**Calculated band gaps of crystals of space group P3m1 that contain phosphorus**

This table gives the band gaps of 14 crystals of space group P3m1 that contain phosphorus. The figures were calculated, using HSE06 within the unnamed code. Structural relaxation was carried out earlier with r2SCAN and not repeated for these calculations. We include the mean atomic mass for comparison, but it is derived from the formula rather than from the calculations.

| crystal | mean atomic mass (u) | band gap (eV) |
|---|---|---|
| Ga2InSb2P | 88.13 | 0.0 |
| GaInSbP | 84.32 | 0.0 |
| AlIn3PN3 | 55.55 | 0.0 |
| Ga2SbP | 73.05 | 0.0 |
| Sc4InBP6 | 40.94 | 0.3 |
| Ga6SbAs3P2 | 68.90 | 0.4 |
| In2AsP | 83.88 | 0.8 |
| AlGaSbP | 62.36 | 0.9 |
| Ga5InP6 | 54.11 | 1.7 |
| AlIn2AsP2 | 65.58 | 1.8 |
| AlGa2InP4 | 50.64 | 1.9 |
| Ga2AsP | 61.34 | 1.9 |
| Al2AsP | 39.96 | 2.0 |
| GaAlP2 | 39.66 | 2.2 |

The mean atomic mass and the band gap tend to move in opposite directions: a higher mean atomic mass mostly goes with a smaller band gap. Compare AlIn2AsP2 with Sc4InBP6. The mean atomic mass is 65.58 u for AlIn2AsP2 and 40.94 u for Sc4InBP6, so AlIn2AsP2 has the higher mean atomic mass, but its band gap is larger: 1.8 eV against 0.3 eV. The mean atomic mass hardly separates AlGaSbP (62.36 u) from Ga2AsP (61.34 u). The band gap, by contrast, does: 0.9 eV against 1.9 eV.